### Computed change in volume per atom and distance to the site's neighbours for point defects in crystals that contain selenium

We calculated the change in volume per atom and distance to the site's neighbours of 12 point defects in crystals that contain selenium with MACE-MPA-0+D3(BJ) as implemented in MACE, and the table that follows reports the values obtained.

| crystal | crystal structure | defect | change in volume (%) | mean distance to neighbours (Å) |
|---|---|---|---|---|
| In2TeSe | R3m | 25% Zn, −4.5% biaxial strain in the (0001) plane | −5.332 | 2.6067 |
| Sn4Se3S5 | Pm | 25% Nb | −3.400 | 2.5449 |
| In8Te3Se3S2 | P3m1 | 12.5% Si | −2.910 | 2.4936 |
| BiSbTe2Se | P2_1/m | 12.5% As | −1.866 | 2.7924 |
| Cd2TeSe | P3m1 | Zn-doped, cell of 32 atoms | −1.374 | 2.6088 |
| Ga3InSe4 | P3m1 | Al-doped, cell of 32 atoms | −1.141 | 2.4386 |
| SbSeI | Pnma | S-doped, cell of 24 atoms | −0.746 | 2.6497 |
| Ga2Se3 | I4_1md | Cl-doped, cell of 40 atoms | −0.746 | 2.5454 |
| SrSe | I4/mmm | La-doped, +3% biaxial strain in the (001) plane, cell of 32 atoms | −0.460 | 3.0758 |
| Ga4Se3S | P3m1 | Ge-doped, −2.4% biaxial strain in the (0001) plane, cell of 32 atoms | 0.133 | 2.4553 |
| Ga2In6Se5S3 | P3m1 | 16.7% Pb | 0.212 | 2.8656 |
| CuBiSeO | P4/nmm | P-doped, cell of 32 atoms | 4.358 | 2.5729 |

Within the table, La-doped SrSe has the largest distance to the site's neighbours, at 3.0758 Å, while Al-doped Ga3InSe4 has the smallest, at 2.4386 Å. Across this table, the change in volume per atom and the distance to the site's neighbours show no clear relation to each other.